Calculated volume per atom, Drude plasma energy and Fermi velocity of crystals of space group I4/mmm that contain tin

This table gives volume per atom, Drude plasma energy and Fermi velocity for 7 crystals of space group I4/mmm that contain tin. None of these values are measured. They come from PBEsol calculations carried out in VASP.

| crystal | volume per atom (Å³) | Drude plasma energy (eV) | mean Fermi velocity (×10⁵ m/s) |
|---|---|---|---|
| Ni3Sn | 12.4 | 5.109 | 4.04 |
| Cu3Sn | 13.8 | 7.695 | 9.85 |
| Pd3Sn | 15.7 | 6.239 | 7.95 |
| Si3Sn | 17.6 | 13.828 | 13.44 |
| Ag3Sn | 18.2 | 6.953 | 9.35 |
| Zr3Sn | 21.8 | 3.991 | 3.23 |
| AgSn3 | 23.9 | 7.912 | 10.21 |

Ranking the crystals by Fermi velocity gives the same sequence as ranking them by Drude plasma energy, with no exceptions. Of all the crystals listed, Si3Sn has the highest Drude plasma energy, at 13.828 eV. The lowest value belongs to Zr3Sn, at 3.991 eV.